UPET 0.3.1 calculations at the PET-MAD-S 1.6+D3(BJ) level were carried out for 12 crystals of space group P3m1 that contain selenium, and the resulting bulk modulus and elastic constant C33 are tabulated below.

\begin{tabular}{lrr}
\hline
crystal & bulk modulus (GPa) & C33 (GPa) \\
\hline
Sn4Te3SeS4 & 31.3 & 29.2 \\
Ge2SeS3 & 41.1 & 36.4 \\
TiSn3Se4S4 & 37.7 & 36.7 \\
Sn3SeS5 & 39.6 & 37.8 \\
Ga8Te2Se5S & 31.7 & 40.2 \\
GeSnSe3S & 39.4 & 41.4 \\
GaIn3Se4 & 29.8 & 43.8 \\
Mo4Te3Se5 & 41.3 & 45.1 \\
YAgSe2 & 57.2 & 82.4 \\
Cd6SeS5 & 60.3 & 90.4 \\
Zn2TeSe & 55.5 & 111.0 \\
Be3CdSeS3 & 79.3 & 194.9 \\
\hline
\end{tabular}

Crystals with a higher bulk modulus tend to have a higher elastic constant C33 as well. This tendency is not followed by Ge2SeS3 and GaIn3Se4. Although Ge2SeS3 has the higher bulk modulus (41.1 GPa against 29.8 GPa), its elastic constant C33 is lower (36.4 GPa against 43.8 GPa). Of all entries, the elastic constant C33 is highest for Be3CdSeS3 (194.9 GPa) and lowest for Sn4Te3SeS4 (29.2 GPa).